We calculate the lattice parameters a of 9 crystals with the rock-salt structure. We use vdW-DF-C09 and run the calculations in SIESTA. The table below shows the results. The mean atomic mass is not a calculated result. It follows from the formula alone.

| crystal | mean atomic mass (u) | a (Å) |
|---|---|---|
| NbN | 53 | 4.40 |
| AgBr | 94 | 5.68 |
| TlCl | 120 | 6.34 |
| BaSe | 108 | 6.57 |
| InTe | 121 | 6.22 |
| CdSe | 96 | 5.65 |
| ScP | 38 | 5.26 |
| ScS | 39 | 5.16 |
| ScSe | 62 | 5.43 |

- At the top of the lattice parameter a scale stands BaSe, with 6.57 Å. At the bottom stands NbN, with 4.40 Å.
- As a rule, a higher mean atomic mass comes with a larger lattice parameter a. The rule is a tendency, not a law.
- An exception is NbN against ScP. Its mean atomic mass is higher (53 u against 38 u), yet its lattice parameter a is smaller (4.40 Å against 5.26 Å).